# Computed lattice parameter a and band gap of crystals of space group Fm-3m that contain selenium

This entry collects lattice parameter a and band gap of 11 crystals of space group Fm-3m that contain selenium, each obtained with PBEsol in GPAW 26.7.0.

| crystal | a (Å) | band gap (eV) |
|---|---|---|
| K2SeBr6 | 10.35 | 1.48 |
| ScTaPb2Se6 | 10.12 | 0.00 |
| Ba2NiMoSe6 | 9.84 | 0.00 |
| Ba2NiWSe6 | 9.86 | 0.00 |
| ScPb2PSe6 | 9.90 | 0.00 |
| Rb2SeBr6 | 10.47 | 1.56 |
| FeCo8Se8 | 10.15 | 0.00 |
| Na6Se2ClO8F | 10.38 | 3.89 |
| Ba2TaBiSe6 | 10.60 | 0.42 |
| Cs2SeBr6 | 10.68 | 1.72 |
| Ag2SeBr6 | 9.89 | 0.73 |

In general, the band gap is larger where the lattice parameter a is larger. FeCo8Se8 and Ag2SeBr6 go against this tendency: FeCo8Se8 has the larger lattice parameter a (10.15 Å against 9.89 Å), yet its band gap is smaller (0.00 eV against 0.73 eV). Cs2SeBr6 has the largest lattice parameter a in the table (10.68 Å), and Ba2NiMoSe6 has the smallest lattice parameter a (9.84 Å). Going down the group in K2SeBr6 10.35 Å, Rb2SeBr6 10.47 Å, Cs2SeBr6 10.68 Å, the lattice parameter a grows at every step.